A table of crystals of space group P-6m2 that contain tellurium with their volume per atom, electronic permittivity and minimum direct gap

In the table, 6 crystals of space group P-6m2 that contain tellurium appear with their volume per atom, electronic permittivity and minimum direct gap. Each value was calculated with PBE in VASP.

```
crystal    volume per atom (Å³)  electronic relative permittivity  minimum direct gap (eV)
La2BeP2Te                32.170                              7.88                     1.75
La2ZnP2Te                33.645                              8.23                     1.59
Y2Te2S                   34.181                              7.28                     1.52
La2MgP2Te                34.416                              8.29                     1.56
La2CdP2Te                34.791                              8.51                     1.53
Y2Te2Se                  36.094                              7.46                     1.41
```

The minimum direct gap was largest for La2BeP2Te and smallest for Y2Te2Se, with values of 1.75 eV and 1.41 eV. As a rule, though not without exceptions, the crystals with the larger volume per atom were those with the smaller minimum direct gap. One exception was La2MgP2Te. Its volume per atom of 34.416 Å³ was larger than the 34.181 Å³ of Y2Te2S, but its minimum direct gap of 1.56 eV was larger than the 1.52 eV of Y2Te2S.

Calculations with PBE usually overestimate volumes slightly, which leads to densities that are slightly too low.